Computed Poisson's ratio, elastic constant C12 and Debye temperature of crystals that contain aluminium

The Poisson's ratio, elastic constant C12 and Debye temperature shown here were obtained from PBEsol calculations in the unnamed code for 15 crystals that contain aluminium.

\begin{tabular}{lrrrr}
\hline
crystal & structure & Poisson's ratio & C12 (GPa) & elastic Debye temperature (K) \\
\hline
Sc4AlN5 & I4/m & 0.202 & 120 & 915 \\
TiAl2Ag & P-6m2 & 0.264 & 75 & 453 \\
Al3Co & P6\_3/mmc & 0.282 & 139 & 562 \\
Sc2AlGaO6 & R3 & 0.300 & 161 & 697 \\
Al5CoRu4 & P4/mmm & 0.275 & 155 & 541 \\
Hf2Al3Pd & R-3m & 0.250 & 72 & 397 \\
Al3GaIn2N6 & P3m1 & 0.289 & 113 & 575 \\
AlGa4Co5 & P4/mmm & 0.314 & 172 & 462 \\
Y2Sc5AlN8 & P4/mmm & 0.207 & 96 & 796 \\
Al2GaCo3 & P4/mmm & 0.266 & 151 & 568 \\
Cr4AlGa & P4/nmm & 0.281 & 139 & 563 \\
Al2CuRu3 & P4/mmm & 0.296 & 181 & 489 \\
AlPt3 & Cu3Au type & 0.314 & 200 & 339 \\
TiAl5Ir & P4/mmm & 0.270 & 53 & 460 \\
Al3Sb2As & P3m1 & 0.277 & 40 & 302 \\
\hline
\end{tabular}

When the crystals were compared, those with a higher Poisson's ratio mostly also had a higher elastic constant C12. The trend was broken by Al3Sb2As and Sc4AlN5: although the Poisson's ratio of Al3Sb2As (0.277) was higher than that of Sc4AlN5 (0.202), its elastic constant C12 (40 GPa) was lower than that of Sc4AlN5 (120 GPa). Cr4AlGa and Al3Sb2As had almost the same Poisson's ratio (0.281 and 0.277), but their elastic constant C12 differed clearly, at 139 GPa and 40 GPa.